## Computed change in volume per atom and distance to the site's neighbours for a set of point defects in crystals that contain carbon

We report the change in volume per atom and distance to the site's neighbours of 9 point defects in crystals that contain carbon, calculated at the PET-OMAD-S+D3(BJ) level with UPET.

\begin{tabular}{lrrrr}
\hline
crystal & crystal structure & defect & change in volume (\%) & mean distance to neighbours (Å) \\
\hline
Mg2C & antifluorite & Ag-doped, cell of 24 atoms & 0.774 & 2.4388 \\
Si7Ge6C & R3 & Al-doped, cell of 28 atoms & 0.626 & 2.4072 \\
Ti4GeC3 & P-43m & P-doped, cell of 32 atoms & -0.710 & 2.3237 \\
Ta2NbVC2 & P3m1 & 25\% Ti & 0.950 & 2.1004 \\
TiSiC2 & P6\_3mc & 12.5\% Sb & 2.568 & 2.0870 \\
GeC & P3m1 & Ga-doped, cell of 30 atoms & 0.453 & 2.0052 \\
SiSnC2 & P3m1 & 12.5\% B & -1.580 & 1.8368 \\
GeSiC2 & P-6m2 & N-doped, cell of 36 atoms & -1.690 & 1.8018 \\
SiC & P6\_3mc & 6.25\% B & -1.993 & 1.7420 \\
\hline
\end{tabular}

A larger change in volume per atom is, for the most part, accompanied by a larger distance to the site's neighbours. One exception is TiSiC2 with 12.5% Sb relative to Al-doped Si7Ge6C. The change in volume per atom is 2.568 % for TiSiC2 with 12.5% Sb and 0.626 % for Al-doped Si7Ge6C, but the distance to the site's neighbours of TiSiC2 with 12.5% Sb, 2.0870 Å, is smaller than the 2.4072 Å of Al-doped Si7Ge6C. The change in volume per atom is largest for TiSiC2 with 12.5% Sb, at 2.568 %, and smallest for SiC with 6.25% B, at -1.993 %.